## Calculated maximum shift of a host atom, defect formation energy and outward shift of the neighbours of point defects in crystals that contain selenium

Calculated values of maximum shift of a host atom, defect formation energy and outward shift of the neighbours are reported here for 10 point defects in crystals that contain selenium. All calculations used rev-vdW-DF2 as implemented in VASP 6.6.1.

```
crystal     crystal structure                                             defect  max. shift of a host atom (Å)  defect formation energy (eV)  mean outward shift of neighbours (Å)
WMo3Se8                  Pmm2  Se-on-Mo antisite (site 1 of 3), cell of 24 atoms                            0.2                          5.04                                 0.105
WMo3Se4S4                  Pm          S vacancy (site 4 of 4), cell of 23 atoms                            0.0                          3.41                                -0.019
Sb4Te2Se3S                 Cm  Te-on-Se antisite (site 1 of 3), cell of 30 atoms                            0.1                          0.30                                 0.061
WMo2Se2S4                P3m1         Mo vacancy (next to 6 S), cell of 35 atoms                            0.1                          6.61                                 0.009
TiPtSe2S2               P-3m1                       Ti vacancy, cell of 23 atoms                            0.7                          5.89                                 0.141
WMoTe2Se2               P-6m2                 Se-on-W antisite, cell of 24 atoms                            0.6                          2.01                                 0.217
W3MoSe4S4                Pmm2   Se-on-W antisite (site 3 of 3), cell of 24 atoms                            0.2                          5.15                                 0.143
NbWTe2Se2               P-6m2                       Se vacancy, cell of 23 atoms                            0.5                          2.57                                 0.210
Pt3Se4S2                 C2/m                 Se-on-S antisite, cell of 27 atoms                            0.0                          0.12                                 0.017
Mo2Te2SeS                P3m1   S-on-Se antisite (site 1 of 2), cell of 36 atoms                            0.0                         -0.39                                -0.041
```

Maximum shift of a host atom and outward shift of the neighbours tend to move together here. Crystals with a larger maximum shift of a host atom mostly show a larger outward shift of the neighbours. Compared with the Se vacancy in NbWTe2Se2, the Ti vacancy in TiPtSe2S2 has a larger maximum shift of a host atom (0.7 Å against 0.5 Å) but a smaller outward shift of the neighbours (0.141 Å against 0.210 Å), contrary to the tendency. Mean maximum shift of a host atom: 0.2 Å for the 7 crystals that contain sulfur, 0.4 Å for the remaining ones.

All defects considered are neutral. Their energies are given for atoms exchanged with the pure elements.